Crystals of space group C222 that contain silicon: formation energy, density and mean nearest-neighbour distance

What follows is a table of 10 crystals of space group C222 that contain silicon together with their formation energy, density and mean nearest-neighbour distance. The values are not measured but calculated, using r2SCAN as implemented in GPAW 26.7.0. Unlike the other columns, the mean atomic mass requires no calculation of this kind, since it is fixed by the formula alone.

<table>
<tr><th>crystal</th><th>formation energy (eV/atom)</th><th>density (g/cm³)</th><th>mean atomic mass (u)</th><th>mean nearest-neighbour distance (Å)</th></tr>
<tr><td>Si2GeO6</td><td>−2.490</td><td>2.826</td><td>24.98</td><td>1.6310</td></tr>
<tr><td>Ti2VMoSi8</td><td>−0.469</td><td>4.794</td><td>38.94</td><td>2.4960</td></tr>
<tr><td>ZrHfTi2Si4Ge4</td><td>−0.440</td><td>6.622</td><td>64.03</td><td>2.6299</td></tr>
<tr><td>TiTaSi3Ge</td><td>−0.431</td><td>7.274</td><td>64.28</td><td>2.5378</td></tr>
<tr><td>Ta2MoSi6</td><td>−0.428</td><td>8.182</td><td>69.60</td><td>2.5531</td></tr>
<tr><td>Ta2WSi6</td><td>−0.371</td><td>9.334</td><td>79.36</td><td>2.5507</td></tr>
<tr><td>WMo2Si6</td><td>−0.368</td><td>7.509</td><td>60.47</td><td>2.5586</td></tr>
<tr><td>Ti2TaVSi4Ge4</td><td>−0.356</td><td>6.903</td><td>60.87</td><td>2.5515</td></tr>
<tr><td>W2MoSi6</td><td>−0.301</td><td>8.712</td><td>70.24</td><td>2.5608</td></tr>
<tr><td>HfW2Si6</td><td>−0.294</td><td>9.269</td><td>79.41</td><td>2.5529</td></tr>
</table>

The formation energy and the density tend to go together: where the formation energy is higher, the density is mostly higher as well. The tendency does not hold everywhere. Compared with Ta2MoSi6, Ti2TaVSi4Ge4 has the higher formation energy (−0.356 eV/atom against −0.428 eV/atom) but a density that is lower, 6.903 g/cm³ against 8.182 g/cm³. Among these crystals the formation energy is highest for HfW2Si6, at −0.294 eV/atom, and lowest for Si2GeO6, at −2.490 eV/atom.